Calculations with PBEsol in VASP were carried out for 12 crystals of space group P6_3/mmc, and the resulting maximum zone-centre phonon frequency without LO shift, formation energy, minimum optical phonon frequency and density are collected below.

```json
[
  {"crystal": "HfRe2", "max. phonon at Γ, no LO shift (cm⁻¹)": 253, "formation energy (eV/atom)": -0.388, "min. optical phonon at Γ (cm⁻¹)": 73, "density (g/cm³)": 18.13},
  {"crystal": "TiAlAu", "max. phonon at Γ, no LO shift (cm⁻¹)": 332, "formation energy (eV/atom)": -0.546, "min. optical phonon at Γ (cm⁻¹)": 86, "density (g/cm³)": 9.45},
  {"crystal": "InTlS2", "max. phonon at Γ, no LO shift (cm⁻¹)": 279, "formation energy (eV/atom)": -0.546, "min. optical phonon at Γ (cm⁻¹)": 35, "density (g/cm³)": 6.82},
  {"crystal": "LiAgGe", "max. phonon at Γ, no LO shift (cm⁻¹)": 360, "formation energy (eV/atom)": -0.188, "min. optical phonon at Γ (cm⁻¹)": 30, "density (g/cm³)": 6.35},
  {"crystal": "Nb2Al3Ni", "max. phonon at Γ, no LO shift (cm⁻¹)": 535, "formation energy (eV/atom)": -0.520, "min. optical phonon at Γ (cm⁻¹)": 134, "density (g/cm³)": 6.17},
  {"crystal": "SrCuSb", "max. phonon at Γ, no LO shift (cm⁻¹)": 190, "formation energy (eV/atom)": -0.707, "min. optical phonon at Γ (cm⁻¹)": 66, "density (g/cm³)": 5.98},
  {"crystal": "LiNbO2", "max. phonon at Γ, no LO shift (cm⁻¹)": 704, "formation energy (eV/atom)": -2.533, "min. optical phonon at Γ (cm⁻¹)": 70, "density (g/cm³)": 5.82},
  {"crystal": "Ba3BPO3", "max. phonon at Γ, no LO shift (cm⁻¹)": 1185, "formation energy (eV/atom)": -2.340, "min. optical phonon at Γ (cm⁻¹)": 47, "density (g/cm³)": 4.82},
  {"crystal": "CaIn2P2", "max. phonon at Γ, no LO shift (cm⁻¹)": 294, "formation energy (eV/atom)": -0.608, "min. optical phonon at Γ (cm⁻¹)": 35, "density (g/cm³)": 4.55},
  {"crystal": "LiLaO2", "max. phonon at Γ, no LO shift (cm⁻¹)": 860, "formation energy (eV/atom)": -2.796, "min. optical phonon at Γ (cm⁻¹)": 20, "density (g/cm³)": 4.22},
  {"crystal": "LiScO2", "max. phonon at Γ, no LO shift (cm⁻¹)": 922, "formation energy (eV/atom)": -2.922, "min. optical phonon at Γ (cm⁻¹)": -121, "density (g/cm³)": 2.81},
  {"crystal": "LiAlS2", "max. phonon at Γ, no LO shift (cm⁻¹)": 660, "formation energy (eV/atom)": -1.086, "min. optical phonon at Γ (cm⁻¹)": -161, "density (g/cm³)": 2.12}
]
```

Of the crystals listed, Nb2Al3Ni has the highest minimum optical phonon frequency, at 134 cm⁻¹, and LiAlS2 the lowest, at -161 cm⁻¹. A general tendency is seen: as the minimum optical phonon frequency becomes higher, the density mostly becomes higher too.

The tendency does not hold for LiNbO2 compared with InTlS2. With minimum optical phonon frequency values of 70 cm⁻¹ and 35 cm⁻¹, their densities are 5.82 g/cm³ and 6.82 g/cm³, so the density of LiNbO2 is lower. If the table is divided, the 5 crystals that contain lithium give a mean minimum optical phonon frequency of -32 cm⁻¹, and the others give 68 cm⁻¹.

Negative entries in the phonon frequency table stand for imaginary frequencies, which indicate that the structure is not stable in the form given.